## Crystals of space group P-4m2 that contain sulfur: bulk modulus, longitudinal speed of sound, Debye temperature and lattice parameter a

The bulk modulus, longitudinal speed of sound, Debye temperature and lattice parameter a given here for 11 crystals of space group P-4m2 that contain sulfur are computed values. They come from MACE-MPA-0 calculations carried out with MACE.

```
crystal    bulk modulus (GPa)  longitudinal speed of sound (km/s)  elastic Debye temperature (K)   a (Å)
Al2CS                  115.49                                 8.5                          627.6  3.4620
Cu2SO                   96.70                                 4.7                          225.8  3.1283
Al3CuP2S2               83.49                                 6.7                          425.4  3.8432
ZnBeS2                  80.42                                 6.4                          464.5  3.6316
Ga3CuP2S2               73.38                                 5.3                          346.7  3.8726
MgZnS2                  63.74                                 5.7                          344.2  3.9399
Zn2SeS                  62.89                                 4.7                          296.2  3.9518
Mg2SeS                  52.48                                 5.4                          301.8  4.1452
TlCuS2                  51.94                                 3.5                          200.4  4.0231
MgHgS2                  51.56                                 3.9                          217.1  4.1487
Cd2SeS                  44.42                                 3.5                          181.4  4.3109
```

- In this table, the lattice parameter a mostly falls as the bulk modulus rises. A few crystals may depart from this.
- The trend does not hold for Al2CS and Cu2SO. Al2CS has a higher bulk modulus than Cu2SO (115.49 GPa and 96.70 GPa). Its lattice parameter a of 3.4620 Å is still larger than the 3.1283 Å of Cu2SO.
- Of all crystals listed, Cd2SeS has the largest lattice parameter a (4.3109 Å). Cu2SO has the smallest lattice parameter a (3.1283 Å).
- 3 crystals in the table contain selenium. Their mean lattice parameter a is 4.1360 Å. The remaining crystals average 3.7562 Å.